The table lists the density, formation energy and volume per atom of 16 crystals that contain nitrogen, calculated with PBEsol in VASP.

| crystal | density (g/cm³) | formation energy (eV/atom) | volume per atom (Å³) |
|---|---|---|---|
| AlB3P2N2 (Amm2) | 3.0 | -0.23 | 10.166 |
| YSc3AlN5 (Imm2) | 4.7 | -1.77 | 11.366 |
| Sc3AlIn2N6 (C2/m) | 5.9 | -1.15 | 11.207 |
| TiVN2 (R-3m) | 5.9 | -1.58 | 8.866 |
| AlIn3Sb2N2 (Pmm2) | 6.1 | 0.05 | 21.916 |
| Zr2VMo2N5 (R3m) | 7.9 | -1.11 | 10.419 |
| ZrNbN2 (C2/m) | 8.0 | -1.62 | 11.069 |
| Mn3AgN (P-4m2) | 8.2 | -0.17 | 11.590 |
| Ni3N (P6_322) | 8.3 | -0.07 | 9.504 |
| Zr2HfN3 (Cmcm) | 9.6 | -1.97 | 11.649 |
| Zr2Hf2C3N (I4/mmm) | 10.0 | -1.27 | 12.254 |
| TaNbCN (P3) | 10.7 | -0.79 | 11.593 |
| ZrHf2CN2 (C2/m) | 11.4 | -1.70 | 11.802 |
| Ta5CrC3N3 (Imm2) | 12.7 | -0.68 | 11.251 |
| VW2N3 (P-6m2) | 13.3 | -0.71 | 9.568 |
| HfTa7N8 (Cmmm) | 15.3 | -1.18 | 10.594 |

The values of volume per atom scatter without a clear dependence on formation energy. The 4 crystals that contain aluminium have a mean volume per atom of 13.664 Å³, the others one of 10.847 Å³.